### Crystals of 5 elements: formation energy, mean nearest-neighbour distance and band gap

Below are calculated formation energy, mean nearest-neighbour distance and band gap for 12 crystals of 5 elements. The values come from PBEsol calculations run in GPAW.

```
crystal                formation energy (eV/atom)  mean nearest-neighbour distance (Å)  band gap (eV)
CoPt4Ru2Si2Ge2 (P3m1)                      -0.261                                2.473           0.00
Ti3Co2NiSi2Ge (Pm)                         -0.805                                2.401           0.00
La2Al3Ga3PdPt3 (P3m1)                      -0.894                                2.696           0.00
Cu2HgGeTe3S (Cm)                           -0.144                                2.424           0.00
Sr2Al3Ge3PbH3 (R3)                         -0.303                                2.114           0.28
CaNbCrPbO6 (F-43m)                         -2.344                                2.108           0.38
ZnHgSnSe3S (P1)                            -0.398                                2.429           0.75
KCdHCO3 (P-6m2)                            -1.236                                1.653           1.31
ScAlCdTe2S2 (C2)                           -0.844                                2.431           1.67
Li2MgSnSe2S2 (Pc)                          -0.993                                2.445           2.08
BaSrZrTiO6 (F-43m)                         -3.282                                2.157           2.39
LaTaSiGeO8 (I-4m2)                         -2.586                                1.801           3.09
```

Cu2HgGeTe3S marks the upper end of the formation energy range with -0.144 eV/atom, and BaSrZrTiO6 the lower end with -3.282 eV/atom. Across the table, the band gap largely falls as the formation energy rises.

ZnHgSnSe3S and La2Al3Ga3PdPt3 do not follow this: ZnHgSnSe3S has the higher formation energy (-0.398 eV/atom against -0.894 eV/atom), but its band gap is larger (0.75 eV against 0.00 eV). A further exception: ScAlCdTe2S2 has the higher formation energy (-0.844 eV/atom against -2.344 eV/atom for CaNbCrPbO6), yet its band gap is larger (1.67 eV against 0.38 eV). Splitting the table into the 4 crystals that contain oxygen and the rest gives mean formation energies of -2.362 eV/atom and -0.580 eV/atom.

PBEsol tends to underestimate band gaps relative to experiment. Synthesisability is outside the scope of these calculations, and some entries are hypothetical.